## Listing of heat capacity at 300 K, transverse speed of sound and longitudinal speed of sound for crystals of space group P-4m2

The table lists heat capacity at 300 K, transverse speed of sound and longitudinal speed of sound for 8 crystals of space group P-4m2, calculated with PBEsol in VASP 6.6.1.

| crystal | isobaric heat capacity at 300 K (J/(K·mol of atoms)) | transverse speed of sound (km/s) | longitudinal speed of sound (km/s) |
|---|---|---|---|
| YScPt2Sb2 | 24.17 | 2.4 | 4.5 |
| YScNi2Bi2 | 24.21 | 2.5 | 4.4 |
| ZrHfNi2Sn2 | 23.74 | 3.0 | 5.1 |
| HfTiNi2Sn2 | 23.59 | 2.9 | 5.2 |
| NbVFe2Sb2 | 22.94 | 2.9 | 5.7 |
| MgZnTe2 | 23.82 | 1.9 | 3.7 |
| Li2Al2SiGe | 21.70 | 4.4 | 7.0 |
| HgCdTe2 | 24.50 | 1.4 | 2.9 |

As a rule, where the longitudinal speed of sound is higher, the heat capacity at 300 K is lower. Exceptions exist, among them YScPt2Sb2 and MgZnTe2. The longitudinal speed of sound of YScPt2Sb2 is higher (4.5 km/s versus 3.7 km/s), while its heat capacity at 300 K is higher (24.17 J/(K·mol of atoms) versus 23.82 J/(K·mol of atoms)). The longitudinal speed of sound is highest for Li2Al2SiGe, at 7.0 km/s, and lowest for HgCdTe2, at 2.9 km/s.